The table below lists the calculated band gap and formation energy of 8 crystals that contain sodium, obtained with r2SCAN in GPAW. Keep in mind that the mean atomic mass follows from the formula alone.

```
crystal    structure  band gap (eV)  formation energy (eV/atom)  mean atomic mass (u)
NaAuHg         P-6m2            0.0                      −0.284                 140.2
NaHg            Cmcm            0.0                      −0.261                 111.8
K3NaAg8S6         Cm            0.3                      −0.587                  66.4
NaCu4Se3S       P3m1            0.0                      −0.391                  60.7
Na6ZnSe3S     P6_3mc            2.5                      −1.218                  42.9
NaMoO3F       P2_1/m            3.6                      −2.401                  31.0
NaCuO2        P4/mmm            0.0                      −0.857                  29.6
Na2SiO3       Cmc2_1            4.7                      −2.506                  20.3
```

Averaged over the 3 crystals that contain oxygen, the band gap comes to 2.8 eV, compared with 0.6 eV for the rest. Next, set band gap against formation energy. On the whole, the crystals with a larger band gap are those with a lower formation energy. Against the tendency, K3NaAg8S6 combines a larger band gap than NaCuO2 (0.3 eV against 0.0 eV) with a formation energy that is higher (−0.587 eV/atom against −0.857 eV/atom).